Below you will find 11 crystals of the NiAs type, together with their density, lattice parameter c, formation energy and volume per atom. These numbers were calculated using UPET and PET-OMAD-S.

```
crystal  density (g/cm³)   c (Å)  formation energy (eV/atom)  volume per atom (Å³)
PtSb               12.78  5.4735                       -0.40                20.586
InAu               11.78  5.5004                       -0.22                21.967
CuBi               10.92  5.0794                        0.09                20.721
RhB                 9.53  4.1115                       -0.44                 9.905
PdGe                9.00  5.5297                       -0.41                16.512
CuSn                8.29  4.9780                       -0.06                18.246
SnC                 7.81  5.8205                        1.40                13.892
RuSi                7.72  5.9345                       -0.42                13.882
PdSi                7.26  5.4046                       -0.47                15.383
ZnS                 5.05  5.7957                       -0.54                16.012
BP                  3.42  4.9932                        0.70                10.147
```

There is no clear link between the formation energy and the volume per atom among these crystals. The formation energy ranges from -0.54 eV/atom for ZnS up to 1.40 eV/atom for SnC.